## Change in volume per atom and maximum gap near the Fermi level of point defects in crystals that contain copper

Here are 13 point defects in crystals that contain copper. We calculated their change in volume per atom and maximum gap near the Fermi level with PBEsol, using GPAW.

```
crystal     crystal structure                      defect  change in volume (%)  max. gap near the Fermi level (eV)
TaCu3S4                 P-43m                    12.5% As                   0.7                                 1.5
LiCu3I4                 P-43m  Te-doped, cell of 32 atoms                  −0.4                                 1.5
NbCu3S4                 P-43m                       25% P                   0.0                                 1.5
ScAlCu2O4                P2/m                    12.5% Cd                   1.8                                 1.4
NbCu3Se4                P-43m  Hf-doped, cell of 32 atoms                   0.3                                 1.3
GaCuI4                    I-4  Zn-doped, cell of 30 atoms                  −1.1                                 1.3
LiGa2CuSe4                I-4  Si-doped, cell of 32 atoms                   0.5                                 0.7
CuCl              zinc blende  Te-doped, cell of 32 atoms                   2.3                                 0.6
AlCuTe2                 I-42d  Pb-doped, cell of 32 atoms                   2.3                                 0.5
Cu4BrCl3                 P3m1                    6.25% Mg                   2.4                                 0.4
CuAgBr2                 P-4m2  Te-doped, cell of 32 atoms                   0.7                                 0.4
CdCu2GeS4              Pmn2_1                    6.25% Br                   2.4                                 0.3
ZnCu2O4              I4_1/amd  In-doped, cell of 28 atoms                   2.4                                 0.3
```

Now compare the change in volume per atom with the maximum gap near the Fermi level. A larger change in volume per atom mostly comes with a smaller maximum gap near the Fermi level. But look at TaCu3S4 with 12.5% As and Zn-doped GaCuI4. TaCu3S4 with 12.5% As has the larger change in volume per atom, 0.7 % against −1.1 %. Yet its maximum gap near the Fermi level is larger: 1.5 eV against 1.3 eV.